For 14 point defects in crystals that contain zirconium I computed the change in volume per atom and distance to the site's neighbours with SevenNet-0. The calculations were carried out in SevenNet 0.13.0, and the table summarizes the results.

```
crystal	crystal structure	defect	change in volume (%)	mean distance to neighbours (Å)
ZrTiCN	R3m	Se-doped, cell of 28 atoms	4.27	2.50
ZrHf2TiO8	P-42m	La-doped, cell of 48 atoms	3.06	2.44
ZrTi2Pb3O9	P4mm	N-doped, cell of 30 atoms	1.91	1.76
Zr3HfO8	I-42m	F-doped, cell of 24 atoms	1.43	2.26
Zr5S8	R-3m	Te-doped, cell of 52 atoms	1.31	2.87
ZrHfGe2O8	I-4	N-doped, cell of 24 atoms	0.79	1.85
ZrHf3C3N	R3m	B-doped, cell of 32 atoms	0.67	2.36
Ba2ZrTiO6	P4mm	N-doped, cell of 40 atoms	0.58	2.13
Zr3NbN4	I4/mmm	6.25% O	0.30	2.40
Zr3Ag	P4/mmm	4.17% Sc, −1% biaxial strain in the (001) plane	0.29	3.13
ZrHf	WC type	Ta-doped, +2% biaxial strain in the (0001) plane, cell of 36 atoms	-0.48	3.15
ZrN	rock salt	6.25% Ru	-0.63	2.39
Zr2HfAlC4	Pmmm	12.5% Nb	-1.15	2.27
ZrO2	P2_1/c	Si-doped, cell of 24 atoms	-2.20	2.08
```

- At 4.27 %, the change in volume per atom of Se-doped ZrTiCN is the largest in the table. The smallest change in volume per atom, -2.20 %, belongs to Si-doped ZrO2.
- Across this set, the distance to the site's neighbours does not follow the change in volume per atom in any clear way.
- The 4 crystals that contain titanium have a mean change in volume per atom of 2.46 %, compared with 0.03 % for the remaining ones.